We consider 14 point defects in crystals that contain niobium. Their substitution energy, maximum gap near the Fermi level and distance to the site's neighbours were calculated at the PBEsol level with the unnamed code and are listed in the table.

```
crystal     crystal structure                             defect  substitution energy (eV)  max. gap near the Fermi level (eV)  mean distance to neighbours (Å)
Ba3Nb2O8                 R-3m         Ge-doped, cell of 26 atoms                     5.612                                 4.5                            1.769
Ta3NbO10                 Amm2          N-doped, cell of 28 atoms                     5.115                                 1.3                            1.961
NbGaO4                   C2/m         Se-doped, cell of 36 atoms                     4.956                                 2.0                            2.366
NbAlO4                   Pbcn         Cl-doped, cell of 48 atoms                     4.122                                 2.7                            2.357
KNbO3                    P4mm          S-doped, cell of 40 atoms                     4.087                                 0.9                            2.327
LiNbO3                    R3c          S-doped, cell of 40 atoms                     4.063                                 2.0                            2.350
Ba2LaNbO6                C2/m         Sr-doped, cell of 40 atoms                     3.523                                 3.1                            2.422
K3NbO8                  I-42m          N-doped, cell of 24 atoms                     2.690                                 1.3                            1.356
Nb2W2MoS10                  –  Sb-doped, sheet, cell of 30 atoms                     2.359                                 1.4                            2.848
NbVO5                      Cc         Cl-doped, cell of 28 atoms                     1.922                                 1.6                            2.376
TaNbO5                     P1          V-doped, cell of 42 atoms                     1.641                                 2.5                            1.818
MgTaNbO6              P-42_1m         Zr-doped, cell of 36 atoms                     0.308                                 2.7                            2.078
NbCu3S4                 P-43m         Ta-doped, cell of 32 atoms                    -0.030                                 1.6                            2.304
NbAu3Te4                P-43m         Se-doped, cell of 32 atoms                    -0.215                                 1.0                            2.565
```

No systematic connection between the substitution energy and the maximum gap near the Fermi level is apparent in these results. Although the substitution energy of Cl-doped NbAlO4 (4.122 eV) is close to that of S-doped KNbO3 (4.087 eV), their maximum gaps near the Fermi level differ clearly, at 2.7 eV and 0.9 eV. The 11 crystals that contain oxygen have a mean maximum gap near the Fermi level of 2.2 eV, the others one of 1.3 eV.